### Computed work function and density of states near the Fermi level for films with (010) faces

The table below has 10 films with (010) faces in it. The columns are work function and density of states near the Fermi level. None of it is measured. It all comes from RPBE runs in GPAW. One thing to know: the crystal structures came from an earlier relaxation with PBEsol.

| crystal | crystal structure | film | work function (eV) | DOS within 0.2 eV of the Fermi level (states/eV per atom) |
|---|---|---|---|---|
| Nb2AsP(010) | Imm2 | 6.8 Å | 4.48 | 0.561 |
| LiB2C4(010) | Amm2 | 11.8 Å | 5.77 | 0.431 |
| TiSi2(010) | Fddd | 10.2 Å | 4.51 | 0.527 |
| TiWSi4(010) | Amm2 | 6.7 Å | 4.49 | 0.580 |
| FeCoB2(010) | – | 8 Å, Fe at the surface | 4.29 | 0.761 |
| WMo(010) | Cmmm | 11.1 Å | 4.45 | 0.750 |
| ZrTiSi4(010) | Amm2 | 5.4 Å | 4.27 | 0.751 |
| MgSi(010) | P-1 | 11.5 Å | 3.13 | 0.242 |
| WMoSi4(010) | Cmmm | 7.8 Å | 4.34 | 0.454 |
| Co3B2P(010) | – | 11 Å, P at the surface | 4.97 | 0.748 |

Compare the density of states near the Fermi level with the work function. There's no clear pattern in this table. The density of states near the Fermi level runs from 0.242 states/eV per atom for MgSi(010) up to 0.761 states/eV per atom for FeCoB2(010).